This table holds 14 films with (11-20) faces. Each row gives the electron affinity, mean nearest-neighbour distance and ionisation energy, calculated with PBEsol in Quantum ESPRESSO.

\begin{tabular}{lrrrrr}
\hline
crystal & crystal structure & film & electron affinity (eV) & mean nearest-neighbour distance (Å) & ionisation energy (eV) \\
\hline
CsKBr2(11-20) & P-3m1 & 9.4 Å & 1.699 & 3.22 & 5.76 \\
SnPbSeS(11-20) & R3m & 4.2 Å & 3.390 & 2.67 & 4.72 \\
Ge5Te2Se2S(11-20) & R3m & 4.0 Å & 3.963 & 2.57 & 4.74 \\
CaAl2Si2(11-20) & P-3m1 & 4.1 Å & 3.709 & 2.56 & 4.41 \\
Hg5Se2S3(11-20) & R3m & 6.4 Å & 4.581 & 2.51 & 5.61 \\
ZnCdHgSe3(11-20) & P3m1 & 4.2 Å & 3.940 & 2.47 & 5.64 \\
GaInAsP(11-20) & P3m1 & 8.1 Å & 3.817 & 2.42 & 5.23 \\
GaIn3P4(11-20) & R3m & 4.1 Å & 3.712 & 2.41 & 5.47 \\
In2PN(11-20) & P3m1 & 5.7 Å & 4.630 & 2.21 & 5.22 \\
In2CO(11-20) & P-6m2 & 3.9 Å & 4.618 & 2.14 & 4.83 \\
Al2GaP2N(11-20) & P3m1 & 5.5 Å & 4.753 & 2.10 & 5.38 \\
Mg2ZnCdO4(11-20) & R-3m & 6.1 Å & 4.200 & 2.04 & 4.88 \\
AlGaAsN(11-20) & P3m1 & 3.6 Å & 3.276 & 1.96 & 5.53 \\
MgO2(11-20) & R-3m & 6.3 Å & 2.378 & 1.65 & 4.76 \\
\hline
\end{tabular}

Compare the mean nearest-neighbour distance with the electron affinity. No clear trend links them in this set. At the top of the mean nearest-neighbour distance scale stands CsKBr2(11-20), with 3.22 Å. At the bottom stands MgO2(11-20), with 1.65 Å.